**Crystals with the cubic Laves structure: lattice parameter a and minimum optical phonon frequency**

Calculated lattice parameter a and minimum optical phonon frequency of 10 crystals with the cubic Laves structure. Method PBEsol, program VASP.

| crystal | a (Å) | min. optical phonon at Γ (cm⁻¹) |
|---|---|---|
| YFe2 | 7.12 | 151.5 |
| YCo2 | 7.04 | 113.2 |
| ZrCo2 | 6.80 | 105.4 |
| TaZn2 | 7.01 | 103.4 |
| ZrNi2 | 6.87 | 98.2 |
| CaRh2 | 7.45 | 95.9 |
| Li2Mg | 7.77 | 84.0 |
| LuMg2 | 8.35 | 70.8 |
| ZrTa2 | 7.79 | 50.5 |
| BeCu2 | 6.55 | -132.6 |

No clear link between lattice parameter a and minimum optical phonon frequency appears here. Minimum optical phonon frequency ranges from -132.6 cm⁻¹ for BeCu2 to 151.5 cm⁻¹ for YFe2. Negative values below are imaginary phonon frequencies and indicate that this form of the structure is not stable.